### Worked example: work function and surface energy of films that contain copper

Using PBEsol as implemented in Quantum ESPRESSO, the work function and surface energy were calculated for 17 films that contain copper. The results are shown below.

```
crystal,crystal structure,film,work function (eV),surface energy (J/m²)
CrFeNiCu(110),P4mm,6.9 Å,4.620,2.6
NbCu(11-20),NiAs type,6.0 Å,4.015,2.2
NiCu5(110),P4/mmm,5.3 Å,4.837,2.0
CuAu2Pt3(100),C2/m,4.2 Å,5.539,2.0
AlNiCu2(110),F-43m,10.1 Å,4.910,1.8
ZnCu6(11-20),R-3m,6.4 Å,4.510,1.8
Zn3Ni2Cu(110),P4/mmm,3.8 Å,4.431,1.7
MgAl2Cu(001),Cmcm,14.1 Å,4.305,1.6
CoCuAg2(100),Ama2,4.3 Å,4.707,1.3
SrCu2Ge2(100),I4/mmm,6.3 Å,3.940,1.2
CuAu2(001),C2/c,11.4 Å,5.199,1.1
NiCuAgSn(110),F-43m,6.5 Å,4.643,1.1
In2NiCu2Au(11-20),P3m1,8.8 Å,4.459,1.0
ZrCu2P2(0001),P-3m1,12.2 Å,4.646,0.8
SrCu2Sb2(100),P4/nmm,6.8 Å,4.118,0.7
CuSe(110),zinc blende,5.7 Å,5.632,0.6
TlCu2Se2(101),I4/mmm,3.7 Å,5.201,0.4
```

The work function does not follow the surface energy in any clear way for these crystals. Looking down the surface energy column, the largest value belongs to CrFeNiCu(110) (2.6 J/m²) and the smallest to TlCu2Se2(101) (0.4 J/m²).